Here are maximum shift of a host atom, defect formation energy and outward shift of the neighbours for 12 point defects in crystals that contain gallium. The calculations used MACE-MPA-0 and were carried out in MACE.

| crystal | crystal structure | defect | max. shift of a host atom (Å) | defect formation energy (eV) | mean outward shift of neighbours (Å) |
|---|---|---|---|---|---|
| GaInSbAs | P3m1 | As-on-Ga antisite, cell of 36 atoms | 0.1 | 1.2 | 0.060 |
| Ga4BSb2As3 | R3m | B-on-Ga antisite (site 1 of 4), cell of 40 atoms | 0.3 | 1.8 | -0.263 |
| Ga3In4As7 | C2 | As vacancy (next to 2 Ga and 2 In), cell of 27 atoms | 0.7 | 2.1 | -0.456 |
| GaSe | – | Se vacancy, sheet, cell of 31 atoms | 0.4 | 2.3 | -0.246 |
| Ga4AsP3 | Amm2 | P vacancy (site 1 of 2), cell of 31 atoms | 0.7 | 2.6 | -0.378 |
| ScAl2GaN4 | P3m1 | N vacancy (next to 3 Ga and 1 Sc), cell of 31 atoms | 0.2 | 2.7 | -0.118 |
| Ga6TeSe5 | – | Se vacancy (site 3 of 3), sheet, cell of 35 atoms | 0.4 | 2.7 | -0.403 |
| AlGa2N3 | Cm | N vacancy (site 6 of 6), cell of 35 atoms | 0.2 | 4.5 | -0.074 |
| Ga3InO6 | Cm | O vacancy (site 4 of 6), cell of 29 atoms | 0.3 | 4.8 | -0.026 |
| AlGaCu2O4 | P-3m1 | O vacancy (next to 3 Al and 1 Cu), cell of 31 atoms | 0.4 | 5.9 | -0.085 |
| Ga2CdGeN4 | I-4 | Ga vacancy (site 1 of 2), cell of 31 atoms | 0.2 | 6.0 | 0.148 |
| Al3GaO6 | Cm | O vacancy (site 2 of 6), cell of 29 atoms | 0.5 | 6.6 | -0.216 |

The outward shift of the neighbours ranges from -0.456 Å for the As vacancy in Ga3In4As7 to 0.148 Å for the Ga vacancy in Ga2CdGeN4. Where the outward shift of the neighbours is larger, the maximum shift of a host atom is usually smaller. The O vacancy in Ga3InO6 and the N vacancy in ScAl2GaN4 are one exception to this. The outward shift of the neighbours of the O vacancy in Ga3InO6 is larger (-0.026 Å against -0.118 Å). Its maximum shift of a host atom is larger (0.3 Å against 0.2 Å). The O vacancy in AlGaCu2O4 and the B-on-Ga antisite in Ga4BSb2As3 are a further exception. The O vacancy in AlGaCu2O4 has the larger outward shift of the neighbours, at -0.085 Å against -0.263 Å. Its maximum shift of a host atom is still larger, at 0.4 Å against 0.3 Å. Only neutral defects are included. The reservoir for exchanged atoms is the pure elements.